### Films that contain sulfur: band gap, electron affinity and ionisation energy

Below are the band gap, electron affinity and ionisation energy of 13 films that contain sulfur. The calculations used PBE0@PBE as implemented in GPAW. These calculations start from structures relaxed with r2SCAN.

| crystal | crystal structure | film | band gap (eV) | electron affinity (eV) | ionisation energy (eV) |
|---|---|---|---|---|---|
| KInS2(11-20) | R-3m | 7.9 Å | 4.11 | 2.171 | 6.28 |
| GeSnSeS(11-20) | R3m | 4.0 Å | 2.42 | 3.164 | 5.58 |
| KBiS2(11-20) | R-3m | 8.2 Å | 3.42 | 1.815 | 5.23 |
| AgGaS2(110) | I-42d | 6.0 Å | 3.76 | 3.392 | 7.15 |
| Cd2HgS3(11-20) | P3m1 | 6.2 Å | 2.99 | 3.779 | 6.77 |
| La2SO2(10-11) | P-3m1 | 9.3 Å | 5.00 | 0.855 | 5.86 |
| KHgS(001) | C2/m | 21.3 Å | 2.35 | 1.494 | 3.85 |
| MgCdSeS(11-20) | P3m1 | 8.3 Å | 3.74 | 3.297 | 7.04 |
| HfSnS4(110) | Imma | 10.3 Å | 2.71 | 4.516 | 7.23 |
| Sn2Pb3S5(010) | C2/m | 5.8 Å | 2.97 | 2.212 | 5.19 |
| KSbS2(001) | C2/c | 8.8 Å | 2.82 | 2.627 | 5.44 |
| Cd4PbS5(010) | C2/m | 7.8 Å | 2.29 | 3.594 | 5.89 |
| Cd5HgS6(010) | Cm | 18.9 Å | 2.64 | 4.215 | 6.85 |

There is a tendency for the electron affinity to be larger when the ionisation energy is higher. La2SO2(10-11) and Sn2Pb3S5(010) run counter to this tendency. The ionisation energy of La2SO2(10-11) (5.86 eV) exceeds that of Sn2Pb3S5(010) (5.19 eV), whereas the electron affinity of La2SO2(10-11) (0.855 eV) is smaller than that of Sn2Pb3S5(010) (2.212 eV).